Films with (11-20) faces compared by band gap, ionisation energy and mean nearest-neighbour distance

The band gap, ionisation energy and mean nearest-neighbour distance of 18 films with (11-20) faces were calculated with PBEsol, using VASP, and are collected in the table.

```
crystal	crystal structure	film	band gap (eV)	ionisation energy (eV)	mean nearest-neighbour distance (Å)
HfSiC2(11-20)	P6_3mc	8.4 Å	0.538	3.68	1.9080
Cd3Ge5Pb2N10(11-20)	–	8 Å, Pb at the surface	0.508	4.67	1.9273
Sc2O3(11-20)	R-3	10.7 Å	3.728	6.49	2.0238
Zn4TeS3(11-20)	P3m1	5.9 Å	2.175	5.70	2.3086
Zn2Cd2SeS3(11-20)	–	8 Å, Se at the surface	2.111	6.03	2.3481
BaTiNi2Sb2(11-20)	R3m	4.3 Å	0.373	3.54	2.4368
Al3Ga2As5(11-20)	R3m	8.0 Å	0.981	5.23	2.4378
ZnCdAsI(11-20)	R3m	4.4 Å	2.347	5.64	2.4622
MgCdSeS(11-20)	P3m1	6.2 Å	2.316	6.01	2.4627
AlGaSbAs(11-20)	–	8 Å, Sb at the surface	0.420	4.58	2.4731
Cd5SeS4(11-20)	R3m	8.3 Å	1.594	5.93	2.4862
MgCdAsCl(11-20)	P3m1	6.6 Å	0.622	5.07	2.4884
Mg3TeSeS(11-20)	P3m1	8.5 Å	2.309	5.76	2.4990
GaAlSb2(11-20)	R3m	10.9 Å	0.434	4.68	2.6438
Al4Ga2Bi3Sb3(11-20)	–	9 Å, Bi at the surface	0.451	4.33	2.6702
GeTe(11-20)	R3m	4.2 Å	0.380	4.46	2.7605
Pb2TeS(11-20)	R-3m	4.4 Å	1.480	4.84	2.7781
SrCd2Sb2(11-20)	P-3m1	4.7 Å	1.298	4.46	2.9129
```

The band gap and the ionisation energy tend to rise together. HfSiC2(11-20) and AlGaSbAs(11-20) go against this: HfSiC2(11-20) has the larger band gap (0.538 eV against 0.420 eV), yet its ionisation energy is lower (3.68 eV against 4.58 eV). The tendency also fails for ZnCdAsI(11-20) and Zn2Cd2SeS3(11-20). Although ZnCdAsI(11-20) has the larger band gap of the two (2.347 eV, against 2.111 eV for Zn2Cd2SeS3(11-20)), its ionisation energy is lower: 5.64 eV as opposed to 6.03 eV. Averaged over the 4 crystals that contain selenium, the ionisation energy is 5.93 eV, against 4.81 eV for the rest. Of all the entries, Sc2O3(11-20) has the highest ionisation energy, at 6.49 eV. The lowest is that of BaTiNi2Sb2(11-20), at 3.54 eV.